**Calculated band gaps of crystals that contain magnesium**

Below are calculated values for 9 crystals that contain magnesium. The table gives the band gaps, computed with HSEsol in VASP. These calculations start from structures relaxed with a different method, PBE. The formula alone gives the mean atomic mass. No calculation was needed for it.

| crystal | mean atomic mass (u) | band gap (eV) |
|---|---|---|
| Mg5ZnO6 (C2/m) | 23.6 | 5.070 |
| Mg4HfSi2SnN8 (P1) | 35.2 | 3.552 |
| MgSc4ZnN4F4 (F-43m) | 28.7 | 2.934 |
| MgH4Cl2O2 (C2/m) | 14.6 | 6.702 |
| CaMgS2 (R-3m) | 32.1 | 3.770 |
| MgTe (zinc blende) | 76.0 | 2.995 |
| MgCuSb (half-Heusler) | 69.9 | 0.000 |
| MgCd4Te5 (Imm2) | 111.2 | 1.579 |
| MgZn3O4 (Pm) | 35.6 | 2.832 |

MgH4Cl2O2 has the largest band gap in the table, 6.702 eV. MgCuSb has the smallest, 0.000 eV. The band gap and the mean atomic mass tend to move in opposite directions. A larger band gap usually comes with a lower mean atomic mass. An exception to the trend: Mg4HfSi2SnN8 has a larger band gap than MgSc4ZnN4F4 (3.552 eV against 2.934 eV), but a higher mean atomic mass (35.2 u against 28.7 u). MgTe and MgZn3O4 form one more exception. The band gap is larger for MgTe (2.995 eV) than for MgZn3O4 (2.832 eV). The mean atomic mass, however, is higher for MgTe. It is 76.0 u, compared with 35.6 u for MgZn3O4. The mean band gap is 4.868 eV for the 3 crystals that contain oxygen, and 2.472 eV for the others.